# Point defects in crystals that contain potassium: gap between filled and empty levels and maximum atomic spin moment

This entry lists 6 point defects in crystals that contain potassium together with their gap between filled and empty levels and maximum atomic spin moment, which I obtained from PBE0 calculations in VASP 6.6.1. Before these calculations I relaxed the structures with r2SCAN.

```
crystal  crystal structure                            defect  gap between filled and empty levels (eV)  max. spin moment of an atom (μB)
KAlSiO4               P6_3        Sb-doped, cell of 42 atoms                                     2.678                             0.187
KSnP                P6_3mc      Sn vacancy, cell of 23 atoms                                     0.000                             0.271
K2O           antifluorite         N-doped, cell of 24 atoms                                     2.384                             0.587
KMgF3     cubic perovskite                            25% Cu                                     0.000                             0.801
KFeCl4              P2_1/c  O interstitial, cell of 25 atoms                                     3.889                             4.024
K3NbO8               I-42m                          16.7% Ca                                     0.000                             0.458
```

The largest maximum atomic spin moment here belongs to the O interstitial in KFeCl4, at 4.024 μB. At the other end is Sb-doped KAlSiO4, with 0.187 μB. As far as I can tell, the gap between filled and empty levels and the maximum atomic spin moment vary independently in this table. The 3 crystals that contain oxygen have a mean maximum atomic spin moment of 0.411 μB, the others one of 1.699 μB.